The following table holds the band gap, volume per atom, density and effective hole mass of 10 crystals of space group C2/m that contain oxygen. All values come from calculations with PBEsol in GPAW.

| crystal | band gap (eV) | volume per atom (Å³) | density (g/cm³) | hole mass (mₑ) |
|---|---|---|---|---|
| HfTiGe2O8 | 1.41 | 10.50 | 6.6 | 1.75 |
| Ba2BiSbO6 | 1.75 | 15.57 | 7.5 | 0.78 |
| Ca2TaBiO6 | 2.21 | 13.82 | 6.8 | 0.56 |
| TiO2 | 2.81 | 11.88 | 3.7 | 3.78 |
| ZrSi2GeO8 | 2.99 | 9.46 | 5.1 | 1.49 |
| Y4Hf2TiSnO14 | 2.99 | 12.45 | 6.7 | 1.07 |
| HfSi3O8 | 3.39 | 9.01 | 6.0 | 1.54 |
| Si6GeSnO16 | 3.42 | 8.62 | 4.9 | 1.29 |
| MgTiO3 | 3.58 | 11.50 | 3.5 | 2.50 |
| Y2Si2O7 | 4.85 | 12.98 | 4.0 | 2.56 |

Y2Si2O7 has the largest band gap in the table (4.85 eV), and HfTiGe2O8 has the smallest band gap (1.41 eV). The table shows a tendency for the band gap to decrease as the density increases. A comparison of HfSi3O8 and TiO2 runs against this tendency. HfSi3O8 has the higher density of the two (6.0 g/cm³ against 3.7 g/cm³), while its band gap (3.39 eV) is larger than that of TiO2 (2.81 eV). Ca2TaBiO6 and HfTiGe2O8 also depart from the tendency. Ca2TaBiO6 has the higher density of the two, at 6.8 g/cm³ against 6.6 g/cm³, yet its band gap of 2.21 eV is larger than the 1.41 eV of HfTiGe2O8.